Calculations with PBEsol in the unnamed plane-wave code give the density and lattice parameter a of the 14 crystals of the CsCl type listed in the table below. Unlike the other columns, the mean atomic mass is not calculated but follows from the formula alone.

| crystal | density (g/cm³) | a (Å) | mean atomic mass (u) |
|---|---|---|---|
| NaCl | 2.37 | 3.447 | 29 |
| ScAl | 3.19 | 3.345 | 36 |
| KCl | 2.37 | 3.737 | 37 |
| AlNi | 6.07 | 2.861 | 43 |
| AlCu | 5.79 | 2.957 | 45 |
| RbCl | 3.42 | 3.887 | 60 |
| BaO | 7.25 | 3.276 | 77 |
| CaIn | 4.72 | 3.792 | 77 |
| MnRh | 9.83 | 2.988 | 79 |
| BaZn | 5.28 | 3.995 | 101 |
| AlAu | 11.59 | 3.178 | 112 |
| ScAu | 10.62 | 3.356 | 121 |
| MnAu | 13.38 | 3.150 | 126 |
| TlBr | 7.87 | 3.914 | 142 |

As a broad tendency, the crystals with the higher density are also those with the higher mean atomic mass, but the tendency admits exceptions. Exceptions exist, and AlNi and CaIn provide one. Although AlNi has the higher density of the two, 6.07 g/cm³ against 4.72 g/cm³, its mean atomic mass of 43 u is lower than that of CaIn, 77 u. The atoms of CaIn are heavier than those of AlNi, yet CaIn is less dense. The explanation is that each atom takes up more room, 27.3 Å³ against 11.7 Å³, and since density is mean atomic mass over volume per atom, the volume wins. Taking the 3 crystals that contain gold on their own, we find a mean density of 11.86 g/cm³. For the remaining crystals the mean is 5.29 g/cm³.